For this report I calculated the maximum atomic spin moment and density of states near the Fermi level of 11 single layers with rSCAN, using GPAW 26.7.0, and the results are collected in the table. For the geometry of each crystal I used structures relaxed earlier with PBEsol.

| crystal | max. spin moment of an atom (μB) | DOS within 0.2 eV of the Fermi level (states/eV per atom) |
|---|---|---|
| Ni2AsI | 0.7 | 0.75 |
| VClO | 1.8 | 0.35 |
| FeCoO4 | 2.4 | 0.29 |
| FeRhO4 | 2.4 | 0.40 |
| Fe2AsI | 2.7 | 0.52 |
| MnFePBr | 2.8 | 0.66 |
| CdFePBr | 2.8 | 0.17 |
| MnPTe3 | 2.9 | 0.78 |
| CrPbTe3 | 2.9 | 0.30 |
| FeBr2 | 3.5 | 0.72 |
| MnPSe3 | 4.2 | 0.12 |

As far as this table shows, the density of states near the Fermi level does not follow the maximum atomic spin moment in any obvious way.